The minimum direct gaps shown here were obtained from WC calculations in PySCF 2.15.1 for 6 crystals of four elements. For the geometry, structures that had previously been relaxed with LDA were used. Unlike the other columns, the mean atomic mass did not come from the calculations, since it follows from the formula alone.

\begin{tabular}{lrrr}
\hline
crystal & structure & minimum direct gap (eV) & mean atomic mass (u) \\
\hline
NbAlPb2O6 & Pmm2 & 1.28 & 63 \\
LaNbPb2O6 & Pmm2 & 1.92 & 74 \\
ScNbPb2O6 & Pmm2 & 2.23 & 65 \\
LaAl2BiO6 & R32 & 2.69 & 50 \\
KLi2BN2 & I4/mmm & 4.05 & 15 \\
LaYAl2O6 & R32 & 4.63 & 38 \\
\hline
\end{tabular}

LaYAl2O6 had the largest minimum direct gap of all the crystals, 4.63 eV, whereas the minimum direct gap of NbAlPb2O6 was the smallest, 1.28 eV. When the crystals were compared, those with a higher mean atomic mass mostly had a smaller minimum direct gap.

This did not hold for LaNbPb2O6 and NbAlPb2O6. The mean atomic mass of LaNbPb2O6 was higher, 74 u against 63 u, yet its minimum direct gap was larger, 1.92 eV against 1.28 eV. The mean minimum direct gap was 1.81 eV for the 3 crystals that contain lead and 3.79 eV for the remaining ones.